Calculated ionisation energy, band gap and electron affinity of films that contain germanium

We ran LDA calculations in VASP for 17 films that contain germanium and report their ionisation energy, band gap and electron affinity in the following table. The geometries used here come from an earlier relaxation with r2SCAN.

| crystal | crystal structure | film | ionisation energy (eV) | band gap (eV) | electron affinity (eV) |
|---|---|---|---|---|---|
| GeSiC2(100) | P-4m2 | 7.9 Å, H-capped | 4.87 | 2.049 | 2.82 |
| ThGeO4(001) | I4_1/a | 5.7 Å | 6.92 | 3.674 | 3.25 |
| SiGe2(101) | I4_1/amd | 7.7 Å, H-capped | 4.63 | 1.157 | 3.47 |
| Si2Ge(11-20) | P3m1 | 7.8 Å, H-capped | 4.73 | 1.129 | 3.60 |
| GeSn(100) | Pmna | 4.3 Å, H-capped | 5.03 | 1.381 | 3.65 |
| SiGe(100) | Iba2 | 10.2 Å, H-capped | 4.27 | 0.210 | 4.06 |
| Ge2Sb2Te5(010) | Cm | 6.0 Å | 4.75 | 0.668 | 4.09 |
| HgGeS(11-20) | P3m1 | 10.7 Å | 5.51 | 1.046 | 4.47 |
| Sc2GeTe4(100) | I-4m2 | 8.7 Å | 5.00 | 0.522 | 4.47 |
| Ge5C(11-20) | P3m1 | 3.8 Å | 4.89 | 0.400 | 4.49 |
| Si3Ge2C(11-20) | P3m1 | 3.6 Å | 5.16 | 0.610 | 4.55 |
| Ge2TeSe(010) | Cm | 6.1 Å | 5.31 | 0.764 | 4.55 |
| CdGeAs2(110) | I-42d | 4.2 Å | 5.52 | 0.904 | 4.62 |
| Al2SiGeO7(010) | Cm | 7.8 Å | 7.64 | 2.870 | 4.77 |
| CuGeAsSe(11-20) | R3m | 7.9 Å | 5.22 | 0.272 | 4.95 |
| TiGeO4(100) | P-42_1m | 6.8 Å | 8.26 | 2.231 | 6.03 |
| GeO2(001) | P4_12_12 | 7.2 Å | 8.23 | 2.171 | 6.06 |

As a rule, the electron affinity tends to be larger where the ionisation energy is higher. Against the tendency, the electron affinity of ThGeO4(001) is smaller than that of Ge5C(11-20) (3.25 eV against 4.49 eV), even though ThGeO4(001) has the higher ionisation energy (6.92 eV against 4.89 eV). GeSiC2(100) and SiGe(100) are another exception. GeSiC2(100) has the higher ionisation energy (4.87 eV against 4.27 eV), yet its electron affinity is smaller than that of SiGe(100) (2.82 eV against 4.06 eV).